## The band gap and volume per atom of crystals that contain sodium

The table lists the band gap and volume per atom of 7 crystals that contain sodium, calculated with PBE+D3(BJ) in CP2K 2026.2.

```
crystal             band gap (eV)  volume per atom (Å³)
NaLiCl2 (P4/mmm)             5.68                  19.1
Na2BrCl (P4/mmm)             4.57                  24.2
Na2AgSn (P6_3/mmc)           0.00                  25.3
Na5CuSb2 (R-3m)              0.28                  25.8
NaPbAs (P4/nmm)              0.00                  29.5
NaS (zinc blende)            0.00                  30.3
NaSb (P6_3/mmc)              0.00                  35.9
```

Of all entries, the largest volume per atom belongs to NaSb (35.9 Å³) and the smallest volume per atom to NaLiCl2 (19.1 Å³). As the band gap increases, the volume per atom tends to decrease. One departure from the trend concerns Na5CuSb2 and Na2AgSn. The band gap is 0.28 eV for Na5CuSb2 and 0.00 eV for Na2AgSn, while the volume per atom is 25.8 Å³ and 25.3 Å³ respectively, so the volume per atom of Na5CuSb2 is larger.